## Band gap and formation energy of crystals of space group C2/m that contain silicon

This table holds band gap and formation energy for 10 crystals of space group C2/m that contain silicon. The calculations used r2SCAN+rVV10 as implemented in the unnamed plane-wave code. The mean atomic mass was not computed. It is taken from each formula.

| crystal | band gap (eV) | formation energy (eV/atom) | mean atomic mass (u) |
|---|---|---|---|
| Y2Si2O7 | 5.371 | -3.56 | 31.5 |
| Lu2Si2O7 | 5.225 | -3.54 | 47.1 |
| Sr2SiN2Cl2 | 3.135 | -1.66 | 43.2 |
| Ba2SiN2Cl2 | 3.127 | -1.66 | 57.4 |
| SiGeSn | 0.184 | 0.07 | 73.1 |
| Ta8Nb2Si5 | 0.000 | -0.01 | 118.3 |
| SiGePb | 0.000 | 0.24 | 102.6 |
| Ni3RuSi8 | 0.000 | -0.39 | 41.8 |
| Ir3RuSi8 | 0.000 | -0.44 | 75.2 |
| Co3RuSi8 | 0.000 | -0.38 | 41.9 |

Crystals that contain ruthenium (3 of them) average 0.000 eV in band gap, the rest 2.435 eV. A larger band gap tends to go with a lower formation energy. SiGeSn is an exception. Its band gap is larger than that of Ni3RuSi8 (0.184 eV against 0.000 eV), but its formation energy is higher (0.07 eV/atom against -0.39 eV/atom).